**Distance to the site's neighbours and change in volume per atom of point defects in crystals that contain barium, calculated values**

We report the distance to the site's neighbours and change in volume per atom of 15 point defects in crystals that contain barium. Each value was calculated with MACE-MPA-0, as implemented in MACE.

| crystal | crystal structure | defect | mean distance to neighbours (Å) | change in volume (%) |
|---|---|---|---|---|
| BaSrTa2O6 | P4/mmm | 8.33% N | 2.008 | 0.1 |
| Ba2NaLiAs2 | P-62m | Sb-doped, cell of 36 atoms | 3.408 | 1.6 |
| Ba2ZrSnO6 | P4/mmm | In-doped, cell of 40 atoms | 2.175 | 0.4 |
| Ba2ZrO4 | I4/mmm | Cs-doped, cell of 35 atoms | 3.083 | 0.4 |
| Ba2TiSnO6 | Fm-3m | Nb-doped, cell of 40 atoms | 2.014 | 1.7 |
| Ba3SnO | Pm-3m | S-doped, cell of 40 atoms | 2.960 | 3.6 |
| Ba2SnO4 | I4/mmm | P-doped, cell of 35 atoms | 2.438 | 5.2 |
| BaAl2O4 | P6_322 | P-doped, cell of 42 atoms | 2.295 | 5.9 |
| BaMn2As2 | I4/mmm | Si-doped, cell of 25 atoms | 2.352 | -0.3 |
| Ba2LaNbO6 | C2/m | 16.7% Sn | 2.112 | 0.2 |
| BaBe3O4 | P-62c | N-doped, cell of 64 atoms | 1.660 | 0.4 |
| BaPd2P2 | P4/mmm | 25% La | 3.395 | -5.6 |
| Ba2LaTaO6 | R-3 | Mo-doped, cell of 40 atoms | 2.023 | -0.3 |
| BaBiO3 | C2/m | 16.7% N | 2.166 | -1.8 |
| BaPd2 | cubic Laves | Pt-doped, cell of 24 atoms | 2.864 | -0.1 |

The change in volume per atom and the distance to the site's neighbours show no clear relation in this set. The largest change in volume per atom in the set belongs to P-doped BaAl2O4, at 5.9 %, while BaPd2P2 with 25% La has the smallest change in volume per atom, at -5.6 %. Averaged over the 4 crystals that contain tin, the change in volume per atom is 2.7 %, against 0.0 % for the other crystals.